Volume per atom and density across a set of crystals that contain platinum

For this report, 9 crystals that contain platinum were studied. Their volume per atom and density, as calculated with r2SCAN in GPAW 26.7.0, are shown in the table. It should be said that the mean atomic mass is taken from the formula and not from the calculations.

\begin{tabular}{lrrr}
\hline
crystal & mean atomic mass (u) & volume per atom (Å³) & density (g/cm³) \\
\hline
Zn3PtTeSe3 (P4/mmm) & 94 & 19.59 & 8.01 \\
CoNiPtSi3 (Pmm2) & 66 & 13.60 & 8.08 \\
NiPtSi2 (P4mm) & 77 & 13.12 & 9.81 \\
Pt3IrSi4 (Pm) & 111 & 14.89 & 12.41 \\
Pt2TeSe (P4/mmm) & 149 & 19.84 & 12.49 \\
PtSb (rock salt) & 158 & 20.83 & 12.63 \\
NiPtGe (Pmn2\_1) & 109 & 14.13 & 12.78 \\
PtIrSi2 (Pmm2) & 111 & 14.19 & 12.97 \\
SrPt2 (cubic Laves) & 159 & 20.06 & 13.18 \\
\hline
\end{tabular}

When the crystals are compared, those with a higher mean atomic mass usually also show a larger volume per atom, though there may be exceptions. PtIrSi2 and Zn3PtTeSe3 go against this tendency. PtIrSi2 has the higher mean atomic mass of the two (111 u against 94 u), but its volume per atom (14.19 Å³) is smaller than that of Zn3PtTeSe3 (19.59 Å³). The mean volume per atom is 13.95 Å³ for the 4 crystals that contain silicon and 18.89 Å³ for the others. PtSb has the largest volume per atom in the table (20.83 Å³), while the smallest volume per atom belongs to NiPtSi2 (13.12 Å³).